### Shear modulus and bulk modulus for a set of crystals of three elements

In the table below, 8 crystals of three elements are listed together with their shear modulus and bulk modulus, which were calculated with MACE-MPA-0 using MACE. The mean atomic mass is included for reference. It is obtained from the formula, not from the calculations.

```
crystal            shear modulus (GPa)  bulk modulus (GPa)  mean atomic mass (u)
Sc2Ti2S7 (C2/m)                  18.55                  44                    37
Hf2AlNi2 (P4/mbm)                54.74                 139                   100
TiAl4Mo (Amm2)                   59.75                 141                    42
TiCu2Mo (Pmn2_1)                 32.83                 154                    68
Fe2NiPt (R3m)                    48.79                 171                    91
TaSi4C5 (Imm2)                  102.40                 184                    35
PtRuO4 (Cmmm)                    60.73                 192                    60
ZrHf3N4 (Pmmm)                  127.70                 272                    85
```

As a rule, the crystals with the higher shear modulus are also those with the higher bulk modulus. An exception is found in Hf2AlNi2 and TiCu2Mo: Hf2AlNi2 has the higher shear modulus of the two (54.74 GPa against 32.83 GPa), yet its bulk modulus is lower than that of TiCu2Mo (139 GPa against 154 GPa). The bulk modulus ranges from 44 GPa for Sc2Ti2S7 to 272 GPa for ZrHf3N4.